## Computed formation energy, shear modulus and lattice parameter a of crystals of space group R3m that contain carbon

The table lists 11 crystals of space group R3m that contain carbon with their formation energy, shear modulus and lattice parameter a, calculated with PET-OMAD-S in UPET.

| crystal | formation energy (eV/atom) | shear modulus (GPa) | a (Å) |
|---|---|---|---|
| TiWCN | -0.82 | 167.6 | 3.0291 |
| Nb3VC2N2 | -0.87 | 127.5 | 3.0740 |
| Si3Sn2C5 | 0.30 | 117.8 | 3.2693 |
| TaMoCN | -0.59 | 116.1 | 3.1217 |
| Ta3Al2Si2C3 | -0.35 | 96.2 | 3.0721 |
| Si3Pb2C5 | 0.68 | 86.6 | 3.3129 |
| Si7C3 | 0.17 | 64.4 | 3.2644 |
| Ta2Nb2C3 | -0.62 | 63.2 | 3.1126 |
| ZrNbSiC | -0.68 | 57.9 | 3.1826 |
| Ga2CS | -0.07 | 57.1 | 3.4695 |
| Si9C | 0.17 | 53.1 | 3.6856 |

A larger lattice parameter a tends to go with a higher formation energy in this table. ZrNbSiC and Ta3Al2Si2C3 go against this tendency: ZrNbSiC has the larger lattice parameter a (3.1826 Å against 3.0721 Å), yet its formation energy, -0.68 eV/atom, is lower than that of Ta3Al2Si2C3, -0.35 eV/atom. Averaged over the 3 crystals that contain nitrogen, the formation energy is -0.76 eV/atom. For the remaining crystals the mean is -0.05 eV/atom. The highest formation energy belongs to Si3Pb2C5, at 0.68 eV/atom. The lowest belongs to Nb3VC2N2, at -0.87 eV/atom.